For 17 crystals of space group C2, we calculated the volume per atom, density and formation energy with r2SCAN+D3(BJ) in the unnamed plane-wave code, and the results are listed in the table. The mean atomic mass follows from the formula of each crystal and was not calculated.

| crystal | mean atomic mass (u) | volume per atom (Å³) | density (g/cm³) | formation energy (eV/atom) |
|---|---|---|---|---|
| TiTaSi3Ge | 64.28 | 14.368 | 7.429 | -0.4863 |
| ZrHf2Te2Se2S2 | 102.83 | 27.017 | 6.320 | -1.4713 |
| In2Cu2SeS3 | 66.49 | 21.648 | 5.100 | -0.6490 |
| NbBr2O | 67.18 | 22.957 | 4.859 | -1.9013 |
| MgHfSi2O7 | 33.72 | 11.333 | 4.941 | -3.2825 |
| Zr3Te2Se2S2 | 83.44 | 27.181 | 5.097 | -1.4915 |
| Zn2Ge2AsP3 | 55.48 | 20.203 | 4.560 | -0.2622 |
| Al2Ga2GeSb2Te | 79.64 | 27.532 | 4.804 | -0.2208 |
| HfNbCN | 74.35 | 11.409 | 10.822 | -1.3113 |
| Ga2CuAgTe2Se2 | 90.50 | 25.609 | 5.868 | -0.3972 |
| In2Cu2Se3S | 78.21 | 23.289 | 5.577 | -0.5718 |
| TeSe11 | 83.02 | 27.666 | 4.983 | 0.0032 |
| Hf3Te2Se2S2 | 112.53 | 26.952 | 6.933 | -1.4620 |
| NbI2O | 90.68 | 27.277 | 5.520 | -1.6322 |
| ZrTiSi3Ge | 49.33 | 15.491 | 5.288 | -0.5174 |
| ScAlGa2In4N8 | 48.92 | 13.458 | 6.036 | -0.6472 |
| AlInS2O | 44.38 | 16.079 | 4.584 | -1.4110 |

Of all the crystals listed, TeSe11 has the largest volume per atom (27.666 Å³) and MgHfSi2O7 the smallest (11.333 Å³). You will see that mean atomic mass and volume per atom tend to rise together: where the mean atomic mass is higher, the volume per atom is mostly larger as well.

Hf3Te2Se2S2 and TeSe11 run against this: Hf3Te2Se2S2 has the higher mean atomic mass (112.53 u against 83.02 u), yet its volume per atom is smaller (26.952 Å³ against 27.666 Å³). Among the crystals that contain tellurium, of which there are 6, the volume per atom averages 26.993 Å³. The rest of the table averages 17.956 Å³.